The volume per atom, density and maximum zone-centre phonon frequency without LO shift of elemental crystals

The table below lists the volume per atom, density and maximum zone-centre phonon frequency without LO shift of 11 elemental crystals, all calculated with vdW-DF-cx in SIESTA 5.4.2.

```
crystal	volume per atom (Å³)	density (g/cm³)	max. phonon at Γ, no LO shift (cm⁻¹)
Mg (hcp)	22.88	1.764	264.45
Si (diamond)	20.62	2.262	515.62
C (diamond)	5.72	3.489	1308.95
Ge (I4_1/amd)	19.35	6.234	143.36
Sn (I4_1/amd)	27.95	7.054	131.29
In (hcp)	26.68	7.147	110.64
Cd (hcp)	20.99	8.892	96.75
Cu (hcp)	11.49	9.185	280.82
Co (P6_3/mmc)	10.52	9.303	240.95
Tl (hcp)	29.72	11.420	85.88
Au (hcp)	17.64	18.542	160.87
```

The maximum zone-centre phonon frequency without LO shift is highest for C (1308.95 cm⁻¹) and lowest for Tl (85.88 cm⁻¹). The maximum zone-centre phonon frequency without LO shift and the volume per atom largely run against each other here: a higher maximum zone-centre phonon frequency without LO shift usually comes with a smaller volume per atom. One departure concerns Mg and Ge. With 264.45 cm⁻¹, Mg has a higher maximum zone-centre phonon frequency without LO shift than Ge with 143.36 cm⁻¹, but its volume per atom is larger: 22.88 Å³ compared with 19.35 Å³.